## Calculated formation energy and band gap of crystals of four elements

For 8 crystals of four elements, the table gives the formation energy and band gap obtained from PBEsol calculations in ABINIT. From the formula alone follows the mean atomic mass, which is therefore not a calculated quantity.

```
crystal             formation energy (eV/atom)  band gap (eV)  mean atomic mass (u)
Li4YSbO6 (C2)                           −2.262            3.6                 27.87
ScTaPb2O6 (Pmm2)                        −2.414            2.5                 73.63
Ca2HfTiO6 (P4/mmm)                      −3.228            1.7                 40.25
NbAlPb2O6 (Amm2)                        −2.204            1.3                 63.03
HfTaCN (P4/mmm)                         −1.272            0.0                 96.36
TaVMoP3 (P-6)                           −0.887            0.0                 70.13
ZrHfTi2N4 (Pmmm)                        −1.911            0.0                 52.68
Si5Ge4Pb3C4 (Pm)                         0.456            0.0                 68.79
```

Taken over the whole table, a smaller band gap is mostly found together with a higher formation energy. Compare Li4YSbO6 and Ca2HfTiO6. Although the formation energy of Li4YSbO6 is higher (−2.262 eV/atom against −3.228 eV/atom), its band gap (3.6 eV) is larger than the 1.7 eV of Ca2HfTiO6.